# Density of states near the Fermi level and work function of films that contain silicon

The density of states near the Fermi level and work function of 9 films that contain silicon were calculated with PBE in VASP, and the results are collected in the following table. The calculations were performed on structures relaxed beforehand with PBEsol.

| crystal | crystal structure | film | DOS within 0.2 eV of the Fermi level (states/eV per atom) | work function (eV) |
|---|---|---|---|---|
| NiRuSi2(110) | P4/mmm | 6.2 Å | 0.508 | 4.72 |
| TaSiGe(0001) | – | 9 Å, Si at the surface | 0.777 | 4.34 |
| Ti2SiGe3(001) | P2/c | 8.7 Å | 0.746 | 3.91 |
| TiNiSi(100) | Pnma | 12.2 Å | 0.569 | 4.69 |
| Pd2SiGe(100) | Pmn2_1 | 5.2 Å | 0.400 | 4.49 |
| Ti3Si2Ge10(001) | – | 11 Å, Si at the surface | 0.408 | 4.65 |
| LuOs2Si2(100) | I4/mmm | 8.2 Å | 0.843 | 4.59 |
| Ca2SiGeB2P2(100) | – | 8 Å, Si at the surface | 0.255 | 3.73 |
| HfNi2Si2(100) | I4/mmm | 3.7 Å | 0.600 | 4.40 |

Neither a rising nor a falling trend of the density of states near the Fermi level with the work function can be identified in these data. No crystal in the table exceeds the density of states near the Fermi level of LuOs2Si2(100) (0.843 states/eV per atom), and none falls below that of Ca2SiGeB2P2(100) (0.255 states/eV per atom).